VASP calculations with LAK gave the band gap, formation energy and lattice parameter a of the 8 crystals with the cubic perovskite structure tabulated below.

```
crystal  band gap (eV)  formation energy (eV/atom)   a (Å)
KBiO3             0.00                      -1.261  4.2349
KCuCl3            0.00                      -1.446  4.8426
KCdCl3            2.97                      -1.804  5.2300
CsPbF3            3.22                      -2.897  4.8257
MgAgF3            2.71                      -2.965  3.9131
CsMgF3            7.98                      -3.555  4.1967
RbMgF3            8.37                      -3.656  4.0485
KMgF3             8.33                      -3.691  3.9614
```

The formation energy mostly falls as the band gap rises, being lower in crystals whose band gap is larger. Against this, KCdCl3 has a larger band gap than MgAgF3 (2.97 eV against 2.71 eV) but a higher formation energy (-1.804 eV/atom against -2.965 eV/atom).